Ionisation energy and minimum direct gap for sheets that contain bismuth

We calculated the ionisation energy and minimum direct gap of 7 sheets that contain bismuth with HSE03, using VASP. The values are collected below. Before these calculations, all structures had been relaxed with PBE+D3(BJ).

| crystal | form | ionisation energy (eV) | minimum direct gap (eV) |
|---|---|---|---|
| BiSbTe3 | 2 layers | 4.968 | 0.651 |
| Bi2Te3 | 2 layers | 5.151 | 0.796 |
| Bi2Se3 | 3 layers | 5.772 | 0.679 |
| Bi3SbTe6 | single layer | 5.511 | 1.421 |
| BiBr3 | 2 layers | 7.631 | 3.410 |
| Bi2S3 | 2 layers | 6.383 | 1.146 |
| BiSb7Te12 | 2 layers | 4.757 | 0.586 |

At the two ends of the ionisation energy range are BiBr3, with 7.631 eV, and BiSb7Te12, with 4.757 eV. Crystals with a larger minimum direct gap mostly have a higher ionisation energy as well.

An exception appears with Bi2Te3, whose minimum direct gap of 0.796 eV exceeds that of Bi2Se3 (0.679 eV). Its ionisation energy, 5.151 eV, is nevertheless lower than that of Bi2Se3, 5.772 eV. Among the 4 crystals that contain tellurium, the ionisation energy averages 5.097 eV. The other crystals average 6.595 eV.